## Calculated minimum direct gap, effective hole mass and mean nearest-neighbour distance for crystals of space group Pm

The table below lists 6 crystals of space group Pm. For each crystal it gives the minimum direct gap, effective hole mass and mean nearest-neighbour distance. All values were calculated with PBEsol in VASP 6.6.1. Calculations like these cannot tell us whether every one of these crystals can be made. Some of them exist only on paper.

```
crystal     minimum direct gap (eV)  hole mass (mₑ)  mean nearest-neighbour distance (Å)
Mg2ZnCdTe4                    1.230           0.240                               2.7117
In6AsP5                       0.362           0.081                               2.5498
MgCd5Se3S3                    0.921           0.267                               2.5277
Al8SbAs7                      1.173           0.286                               2.4695
Mg3ZnSeS3                     2.539           0.506                               2.4003
Al2GaBiO6                     2.722           2.518                               1.8889
```

There is a tendency in the table. Crystals with a larger effective hole mass generally show a smaller mean nearest-neighbour distance. It holds for most crystals, but not necessarily for all. Here is one exception. The effective hole mass of Mg2ZnCdTe4 is 0.240 mₑ, and that of In6AsP5 is 0.081 mₑ. So Mg2ZnCdTe4 has the larger effective hole mass. But the mean nearest-neighbour distance of Mg2ZnCdTe4 is larger: 2.7117 Å, compared with 2.5498 Å for In6AsP5. Which crystal has the largest mean nearest-neighbour distance? The answer is Mg2ZnCdTe4, with 2.7117 Å. The smallest mean nearest-neighbour distance is found for Al2GaBiO6, with 1.8889 Å.